This section turns to 11 crystals of three elements, whose mean nearest-neighbour distance and density of states near the Fermi level were computed with PBE as implemented in GPAW 26.7.0 and are listed in the table that follows.

```
crystal            mean nearest-neighbour distance (Å)  DOS within 0.2 eV of the Fermi level (states/eV per atom)
CsSbP2 (Fd-3m)                                    3.06                                                        1.0
MgInAg2 (Heusler)                                 2.92                                                        0.2
LaPd2Sb2 (P4/nmm)                                 2.82                                                        0.4
AgIrW2 (Pmm2)                                     2.78                                                        0.7
Cu2AgSn (P-6m2)                                   2.57                                                        0.4
TiTaSi2 (P2_1/m)                                  2.50                                                        0.5
AlCuPt (Ima2)                                     2.47                                                        0.2
CoWGe (P-62m)                                     2.43                                                        1.0
Ti2MoN3 (P-3m1)                                   2.13                                                        0.5
Ni2BrN (P3m1)                                     1.99                                                        1.0
NbSi4C5 (P3m1)                                    1.92                                                        0.2
```

Within this set, CsSbP2 has the largest mean nearest-neighbour distance, at 3.06 Å, whereas NbSi4C5 has the smallest mean nearest-neighbour distance, at 1.92 Å. The mean nearest-neighbour distance offers little guidance as to the density of states near the Fermi level here, since the two show no clear connection across the table. A close match in mean nearest-neighbour distance does not guarantee a similar density of states near the Fermi level: AlCuPt and CoWGe, with 2.47 Å and 2.43 Å, have a density of states near the Fermi level of 0.2 states/eV per atom and 1.0 states/eV per atom respectively.